# Computed volume per atom and density for elemental crystals

Calculations with MACE-MPA-0 in MACE 0.3.16 supply the volume per atom and density of 14 elemental crystals, which the following table sets side by side.

| crystal | structure | volume per atom (Å³) | density (g/cm³) |
|---|---|---|---|
| Co | I4/mmm | 11.1 | 8.82 |
| Bi | P4/nmm | 34.8 | 9.98 |
| Na | R-3m | 36.6 | 1.04 |
| Nb | Fd-3m | 19.0 | 8.14 |
| W | Pm-3n | 16.2 | 18.88 |
| Co | Cmcm | 11.5 | 8.52 |
| Co | Fd-3m | 11.5 | 8.50 |
| Bi | hcp | 31.7 | 10.96 |
| Ti | P6/mmm | 17.0 | 4.67 |
| Er | fcc | 30.7 | 9.05 |
| Ir | bcc | 15.4 | 20.70 |
| La | bcc | 38.6 | 5.98 |
| Hg | bcc | 29.7 | 11.21 |
| Sn | I4_1/amd | 28.4 | 6.93 |

We find no obvious pattern linking the density to the volume per atom across the table. A crystal's density equals its mean atomic mass over its volume per atom. If the mass is in u and the volume in Å³, a factor of 1.6605 converts the result to g/cm³. Among the crystals, 3 contain cobalt. Their mean volume per atom is 11.4 Å³, against 27.1 Å³ for all the others.